Point defects in crystals that contain oxygen: maximum atomic spin moment and maximum gap near the Fermi level

Listed: maximum atomic spin moment and maximum gap near the Fermi level of 12 point defects in crystals that contain oxygen, computed with HSE06@PBE in GPAW. A separate r2SCAN relaxation preceded these calculations.

\begin{tabular}{lrrrr}
\hline
crystal & crystal structure & defect & max. spin moment of an atom (μB) & max. gap near the Fermi level (eV) \\
\hline
SiGe3O8 & Cmmm & As-doped, cell of 24 atoms & 0.260 & 1.3 \\
MgZn2CdO4 & Pm & 6.25\% N & 0.232 & 1.8 \\
Hf2N2O & I4/mmm & N interstitial, cell of 26 atoms & 0.212 & 2.0 \\
SiGeN2O & P2\_1 & 16.7\% As & 0.308 & 2.0 \\
Zr3HfO8 & Pmm2 & 12.5\% N & 0.273 & 2.5 \\
GeSnO4 & Pc & Al-doped, cell of 24 atoms & 0.262 & 2.6 \\
Nb2O5 & Pbam & F interstitial, cell of 29 atoms & 0.479 & 2.9 \\
GaBO3 & R-3c & B vacancy, cell of 39 atoms & 0.519 & 3.2 \\
Rb3NbO8 & I-42m & Rb interstitial, cell of 25 atoms & 0.330 & 3.2 \\
Na2SO4 & Fddd & Cd-doped, cell of 28 atoms & 0.278 & 3.7 \\
K2WO4 & C2/m & Ta-doped, cell of 28 atoms & 0.305 & 4.6 \\
RbBe2BO3F2 & R32 & F vacancy, cell of 35 atoms & 0.067 & 5.7 \\
\hline
\end{tabular}

The largest maximum atomic spin moment is found for the B vacancy in GaBO3 (0.519 μB), the smallest for the F vacancy in RbBe2BO3F2 (0.067 μB). The maximum atomic spin moment and the maximum gap near the Fermi level vary independently of each other in this set, as far as can be seen. Similar maximum atomic spin moment does not imply similar maximum gap near the Fermi level, as shown by SiGeN2O with 16.7% As (0.308 μB, 2.0 eV) and Ta-doped K2WO4 (0.305 μB, 4.6 eV).